The table lists the electron affinity, minimum direct gap and ionisation energy of 9 single layers. All values were calculated with HSE06@PBE in GPAW 26.7.0. Relaxation of the structures was done earlier, with PBEsol.

| crystal | electron affinity (eV) | minimum direct gap (eV) | ionisation energy (eV) |
|---|---|---|---|
| Ga3Tl3Se4S2 | 4.33 | 1.973 | 6.30 |
| PbPTe3 | 3.78 | 1.621 | 5.24 |
| ZnCdF4 | 4.36 | 6.376 | 10.71 |
| PbTe | 3.08 | 1.519 | 4.60 |
| PbSeO3 | 5.02 | 2.476 | 7.08 |
| ZnHgI4 | 4.57 | 2.103 | 6.46 |
| SnSiO3 | 1.63 | 4.904 | 6.33 |
| BeAl2S4 | 2.99 | 3.037 | 5.76 |
| W3MoO8 | 4.71 | 2.632 | 6.78 |

The largest value of the minimum direct gap is 6.376 eV, for ZnCdF4. The smallest is 1.519 eV, for PbTe. The minimum direct gap and the ionisation energy tend to rise together. A larger minimum direct gap mostly goes with a higher ionisation energy. Compare SnSiO3 and PbSeO3. SnSiO3 has a larger minimum direct gap, 4.904 eV against 2.476 eV. Yet its ionisation energy is lower, 6.33 eV against 7.08 eV. Compare also BeAl2S4 with ZnHgI4. BeAl2S4 has the larger minimum direct gap of the two (3.037 eV and 2.103 eV). Even so, the ionisation energy of BeAl2S4 is lower: 5.76 eV, against 6.46 eV for ZnHgI4. The mean minimum direct gap is 1.872 eV for the crystals that contain lead. There are 3 of them. The mean for all other crystals is 3.504 eV.